### Calculated ionisation energy, electron affinity and minimum direct gap for films that contain magnesium

The table below lists the ionisation energy, electron affinity and minimum direct gap of 7 films that contain magnesium, calculated with PBE in SIESTA. The starting point for these calculations was a set of structures already relaxed with PBEsol.

| crystal | crystal structure | film | ionisation energy (eV) | electron affinity (eV) | minimum direct gap (eV) |
|---|---|---|---|---|---|
| Mg2ZnSnO4(110) | I4mm | 4.3 Å | 4.5 | 2.43 | 2.114 |
| Mg2ZnCdO4(110) | P4mm | 4.4 Å | 4.9 | 3.25 | 2.073 |
| Mg2ZnO3(10-10) | P-3m1 | 5.2 Å | 5.5 | 4.12 | 1.420 |
| CaMg2Sb2(0001) | P-3m1 | 14.9 Å | 3.6 | 2.36 | 1.786 |
| MgZn2CdS4(11-20) | P3m1 | 5.9 Å | 6.2 | 3.26 | 2.949 |
| Mg3ZnO4(110) | P4/mmm | 10.6 Å | 4.6 | 1.90 | 3.131 |
| MgO(110) | rock salt | 6.0 Å | 4.4 | 2.41 | 2.021 |

The electron affinity is largest for Mg2ZnO3(10-10), where it reaches 4.12 eV, and smallest for Mg3ZnO4(110), where it comes to 1.90 eV. We can see a general tendency here: where the ionisation energy is higher, the electron affinity is mostly larger as well. The tendency does not hold for Mg3ZnO4(110) and MgO(110). With a higher ionisation energy (4.6 eV against 4.4 eV), Mg3ZnO4(110) still has a smaller electron affinity (1.90 eV against 2.41 eV).